## Table of lattice parameter c, Fermi velocity and density of states near the Fermi level for crystals of the CdI2 type that contain tellurium

Using SIESTA 5.4.2 with LDA, we calculated the lattice parameter c, Fermi velocity and density of states near the Fermi level of 12 crystals of the CdI2 type that contain tellurium. The table summarises these values.

\begin{tabular}{lrrr}
\hline
crystal & c (Å) & mean Fermi velocity (×10⁵ m/s) & DOS within 0.2 eV of the Fermi level (states/eV per atom) \\
\hline
PdTe2 & 5.09 & 6.9 & 0.478 \\
RhTe2 & 5.37 & 6.4 & 0.552 \\
PtTe2 & 5.12 & 6.1 & 0.424 \\
IrTe2 & 5.39 & 5.9 & 0.583 \\
TaTe2 & 6.67 & 5.5 & 0.574 \\
CoTe2 & 5.40 & 5.4 & 0.541 \\
ZrTe2 & 6.51 & 5.4 & 0.324 \\
TiTe2 & 6.35 & 4.5 & 0.455 \\
NbTe2 & 6.62 & 4.4 & 0.670 \\
MoTe2 & 7.06 & 3.5 & 0.367 \\
VTe2 & 6.43 & 3.0 & 0.810 \\
ReTe2 & 6.16 & 2.8 & 0.858 \\
\hline
\end{tabular}

Crystals with a larger lattice parameter c mostly have a lower Fermi velocity, although this is a tendency rather than a strict rule. Not every pair follows this. Although TaTe2 has a larger lattice parameter c than ReTe2 (6.67 Å against 6.16 Å), its Fermi velocity is higher (5.5 ×10⁵ m/s against 2.8 ×10⁵ m/s). Among these crystals, MoTe2 has the largest lattice parameter c, at 7.06 Å, and PdTe2 the smallest lattice parameter c, at 5.09 Å. The series VTe2 6.43 Å, NbTe2 6.62 Å, TaTe2 6.67 Å changes only one element, taken from successive rows of one group. The lattice parameter c grows at every step.